**Computed band gaps for crystals of space group Cm**

For 9 crystals of space group Cm, the table gives the band gaps as obtained from r2SCAN calculations carried out with GPAW. These calculations start from structures relaxed with PBE, not with the method used for the properties themselves. Unlike the other columns, the mean atomic mass needs no calculation. It is fixed by the formula alone.

| crystal | band gap (eV) | mean atomic mass (u) |
|---|---|---|
| In2SiGeO7 | 2.87 | 40.21 |
| Si4Ge3SnC2 | 0.00 | 47.30 |
| Ti7TaSiC3 | 0.00 | 48.34 |
| SiGeSn | 0.26 | 73.14 |
| TiTaSiGe | 0.00 | 82.38 |
| Ti2Tl2AsPSe10 | 1.06 | 87.51 |
| Zn6Te5S | 1.21 | 88.53 |
| Cd6SnTe6Se | 0.00 | 116.98 |
| Ge2Bi2Te5 | 0.38 | 133.47 |

The mean atomic mass does not follow the band gap in any recognisable way here. Averaged over the 3 crystals that contain tin, the band gap is 0.09 eV. For the remaining crystals the mean is 0.92 eV.